## Results for zinc-doped crystals: change in volume per atom, maximum gap near the Fermi level and distance to the site's neighbours

Using VASP at the PBE level, I obtained the change in volume per atom, maximum gap near the Fermi level and distance to the site's neighbours of 12 zinc-doped crystals, as listed below.

| crystal | crystal structure | defect | change in volume (%) | max. gap near the Fermi level (eV) | mean distance to neighbours (Å) |
|---|---|---|---|---|---|
| Al2GaInSb4 | P-4m2 | Zn-doped, cell of 32 atoms | -0.4 | 0.208 | 2.66 |
| GaBP2 | P-4m2 | Zn-doped, cell of 32 atoms | -0.6 | 0.241 | 2.30 |
| Al2SbAs | R3m | Zn-doped, cell of 28 atoms | -0.5 | 0.470 | 2.57 |
| Sc2InN3 | P-3m1 | Zn-doped, cell of 36 atoms | -1.0 | 0.567 | 2.32 |
| BaAlSiH | P3m1 | Zn-doped, +0.5% biaxial strain in the (0001) plane, cell of 36 atoms | -0.3 | 0.717 | 1.76 |
| AlGaIn2P4 | R3m | Zn-doped, cell of 32 atoms | -0.3 | 0.759 | 2.42 |
| Na3CuO2 | R-3c | Zn-doped, cell of 24 atoms | 3.8 | 1.057 | 1.83 |
| ScAlGaInS6 | R3 | Zn-doped, cell of 40 atoms | 0.1 | 1.260 | 2.52 |
| AlAs | wurtzite | Zn-doped, cell of 36 atoms | -0.1 | 1.607 | 2.48 |
| Mg2Sn3O8 | P6_3mc | Zn-doped, cell of 26 atoms | 0.1 | 1.795 | 2.06 |
| MgAl2O4 | Imma | Zn-doped, cell of 28 atoms | 2.0 | 3.949 | 2.08 |
| Al3GaO6 | R3 | Zn-doped, cell of 40 atoms | 1.5 | 4.104 | 2.08 |

In this table Zn-doped Al3GaO6 has the largest maximum gap near the Fermi level, 4.104 eV, and Zn-doped Al2GaInSb4 the smallest, 0.208 eV. In most cases, the crystal with the larger change in volume per atom also has the larger maximum gap near the Fermi level. Not every pair follows this. For Zn-doped Al2GaInSb4 the change in volume per atom is -0.4 % and for Zn-doped Sc2InN3 it is -1.0 %, so Zn-doped Al2GaInSb4 has the larger change in volume per atom, yet the maximum gap near the Fermi level of Zn-doped Al2GaInSb4, 0.208 eV, is smaller than that of Zn-doped Sc2InN3, 0.567 eV. The 4 crystals that contain oxygen have a mean maximum gap near the Fermi level of 2.726 eV. For the others the mean is 0.729 eV.